The table lists the surface energy and mean nearest-neighbour distance of 9 films that contain oxygen, calculated with PET-MAD-S 1.6+D3(BJ) in UPET.

| crystal | crystal structure | film | surface energy (J/m²) | mean nearest-neighbour distance (Å) |
|---|---|---|---|---|
| MgSiO3(10-11) | R-3 | 15.6 Å | 2.2 | 1.7803 |
| LuYV2O8(100) | I-4m2 | 3.6 Å | 0.9 | 1.7994 |
| LaVO4(100) | I4_1/amd | 3.8 Å | 0.7 | 1.8227 |
| AlGaO3(100) | C2/m | 15.7 Å | 1.2 | 1.8291 |
| GeO2(100) | rutile | 8.9 Å | 1.4 | 1.8427 |
| KBrO3(11-20) | R3m | 5.9 Å | 0.3 | 1.8689 |
| BaO2(110) | I4/mmm | 16.0 Å | 0.6 | 1.8742 |
| TiO2(110) | P4_2/mnm | 16.1 Å | 1.1 | 1.8868 |
| SnO2(001) | rutile | 8.0 Å | 2.4 | 1.9972 |

Compared across the table, mean nearest-neighbour distance and surface energy follow no evident pattern. The surface energy is highest for SnO2(001), at 2.4 J/m², and lowest for KBrO3(11-20), at 0.3 J/m².